Properties of crystals that contain gallium: band gap, elastic constant C13 and Poisson's ratio

Calculations with PBEsol in the unnamed code supplied the band gap, elastic constant C13 and Poisson's ratio shown below for 8 crystals that contain gallium.

```
crystal,structure,band gap (eV),C13 (GPa),Poisson's ratio
GaMo2C,R3m,0.0,165,0.2623
GaAuPdSn,P3m1,0.0,109,0.4335
Ga5Sb3P2,R3m,0.0,30,0.2489
GaNi5P,P4/mmm,0.0,154,0.2967
AlGa3In2As6,P3m1,0.0,31,0.2740
Ga2AgAsSe2,I-4m2,0.0,52,0.3304
LaYGa2O6,P4/mmm,3.0,120,0.2702
LiGaO2,P4_12_12,3.3,68,0.3050
```

The elastic constant C13 ranges from 30 GPa for Ga5Sb3P2 to 165 GPa for GaMo2C. Across the table, the elastic constant C13 does not follow the band gap in any evident way.

Band gaps calculated with PBEsol are usually smaller than measured ones.